Calculations with SevenNet-l3i5, run in SevenNet, supplied the mean nearest-neighbour distances of the 16 crystals that contain carbon collected in the table below. The mean atomic mass listed in the table is not a result of the calculations. It follows directly from the chemical formula. Whether all of these crystals can be produced is a question such calculations leave open. Some of them are, for now, purely hypothetical.

```
crystal   structure  mean atomic mass (u)  mean nearest-neighbour distance (Å)
LaRh2B2C     I4/mmm                    63                                 1.96
NbGeC2         P3m1                    47                                 2.04
Mn4C          Pm-3m                    46                                 2.04
ZnFe3C        Pm-3m                    49                                 2.04
Ti4VCN4         R3m                    31                                 2.11
Ti8C5          R-3m                    34                                 2.12
TaVWC3         P3m1                    75                                 2.13
V2SiC          R-3m                    35                                 2.17
TiNbCN          R3m                    42                                 2.17
WMoC2         P-6m2                    76                                 2.19
V2AlC      P6_3/mmc                    35                                 2.20
TiSiSnC        P3m1                    52                                 2.23
Si11C          P3m1                    27                                 2.24
Ti2SiC         R-3m                    34                                 2.26
Ge6SnC           Cm                    71                                 2.29
ZrHf2C3      I4/mmm                    81                                 2.33
```

At one end of the range stands ZrHf2C3, whose mean nearest-neighbour distance of 2.33 Å is the largest here. At the other end is LaRh2B2C, with 1.96 Å. The mean nearest-neighbour distance and the mean atomic mass show no clear connection in this table. Although TiSiSnC and Si11C share almost the same mean nearest-neighbour distance, namely 2.23 Å and 2.24 Å, they differ markedly in mean atomic mass, with 52 u and 27 u.